For 15 crystals of two elements, the mean nearest-neighbour distance and density were calculated with RPBE. The calculations were run in Quantum ESPRESSO, and the results are collected in the table below. Unlike the other columns, the mean atomic mass comes from the formula alone.

```json
[
  {"crystal": "InBi", "structure": "zinc blende", "mean nearest-neighbour distance (Å)": 3.00, "mean atomic mass (u)": 161.9, "density (g/cm³)": 6.44},
  {"crystal": "Ta3Hg", "structure": "Cu3Au type", "mean nearest-neighbour distance (Å)": 2.99, "mean atomic mass (u)": 185.9, "density (g/cm³)": 16.39},
  {"crystal": "Pt3Ir", "structure": "P-6m2", "mean nearest-neighbour distance (Å)": 2.78, "mean atomic mass (u)": 194.4, "density (g/cm³)": 20.57},
  {"crystal": "ZnTe", "structure": "zinc blende", "mean nearest-neighbour distance (Å)": 2.71, "mean atomic mass (u)": 96.5, "density (g/cm³)": 5.21},
  {"crystal": "SiSn", "structure": "zinc blende", "mean nearest-neighbour distance (Å)": 2.65, "mean atomic mass (u)": 73.4, "density (g/cm³)": 4.27},
  {"crystal": "ZrNi2", "structure": "cubic Laves", "mean nearest-neighbour distance (Å)": 2.63, "mean atomic mass (u)": 69.5, "density (g/cm³)": 7.96},
  {"crystal": "ScNi2", "structure": "cubic Laves", "mean nearest-neighbour distance (Å)": 2.61, "mean atomic mass (u)": 54.1, "density (g/cm³)": 6.31},
  {"crystal": "WGe", "structure": "WC type", "mean nearest-neighbour distance (Å)": 2.60, "mean atomic mass (u)": 128.2, "density (g/cm³)": 13.01},
  {"crystal": "ZnCu", "structure": "CsCl type", "mean nearest-neighbour distance (Å)": 2.59, "mean atomic mass (u)": 64.5, "density (g/cm³)": 7.99},
  {"crystal": "NiCu", "structure": "P4/mmm", "mean nearest-neighbour distance (Å)": 2.54, "mean atomic mass (u)": 61.1, "density (g/cm³)": 8.68},
  {"crystal": "Si2Sn", "structure": "Imma", "mean nearest-neighbour distance (Å)": 2.47, "mean atomic mass (u)": 58.3, "density (g/cm³)": 3.83},
  {"crystal": "NiSi2", "structure": "fluorite", "mean nearest-neighbour distance (Å)": 2.37, "mean atomic mass (u)": 38.3, "density (g/cm³)": 4.66},
  {"crystal": "VC", "structure": "rock salt", "mean nearest-neighbour distance (Å)": 2.09, "mean atomic mass (u)": 31.5, "density (g/cm³)": 5.75},
  {"crystal": "Si3N4", "structure": "P6_3/m", "mean nearest-neighbour distance (Å)": 1.75, "mean atomic mass (u)": 20.0, "density (g/cm³)": 3.11},
  {"crystal": "BN", "structure": "wurtzite", "mean nearest-neighbour distance (Å)": 1.57, "mean atomic mass (u)": 12.4, "density (g/cm³)": 3.43}
]
```

A higher mean atomic mass usually goes together with a higher density in this table. The tendency does not hold for ZnTe and NiCu: ZnTe has the higher mean atomic mass, 96.5 u against 61.1 u, but a lower density, 5.21 g/cm³ against 8.68 g/cm³. ZnTe has the heavier atoms and yet the lower density. This follows from the volume per atom, which is 30.749 Å³ for ZnTe against 11.687 Å³ for NiCu. Density equals mean atomic mass divided by volume per atom. The extra volume of ZnTe more than offsets its heavier atoms.